### Crystals of two elements: volume per atom, Fermi velocity and maximum zone-centre phonon frequency without LO shift

This table holds calculated volume per atom, Fermi velocity and maximum zone-centre phonon frequency without LO shift of 10 crystals of two elements. Method: LDA, program: SIESTA. The atomic mass column is taken from the chemical formula alone.

```
crystal,structure,volume per atom (Å³),mean atomic mass (u),mean Fermi velocity (×10⁵ m/s),"max. phonon at Γ, no LO shift (cm⁻¹)"
HgPt3,Cu3Au type,15.710,196,4.06,186.5
MgN2,I4/mmm,9.508,17,4.27,1497.2
Zr2Au,I4/mmm,19.844,126,4.47,223.2
RuN,zinc blende,11.305,58,4.59,598.1
AlIr,CsCl type,13.127,110,4.74,295.2
MnB2,P6/mmm,7.189,26,4.97,927.8
HgS,rock salt,19.783,116,5.71,173.0
TaIr3,Cu3Au type,14.333,189,6.34,187.0
ZrRu,CsCl type,16.608,96,6.51,199.5
NbMo,CsCl type,16.058,94,8.89,261.3
```

Crystals with a larger volume per atom mostly have a lower maximum zone-centre phonon frequency without LO shift. The trend fails for Zr2Au against HgPt3. Volume per atom: 19.844 Å³ and 15.710 Å³. Maximum zone-centre phonon frequency without LO shift: 223.2 cm⁻¹ and 186.5 cm⁻¹. So Zr2Au has the larger volume per atom, yet its maximum zone-centre phonon frequency without LO shift is higher. The volume per atom is largest for Zr2Au, at 19.844 Å³, and smallest for MnB2, at 7.189 Å³.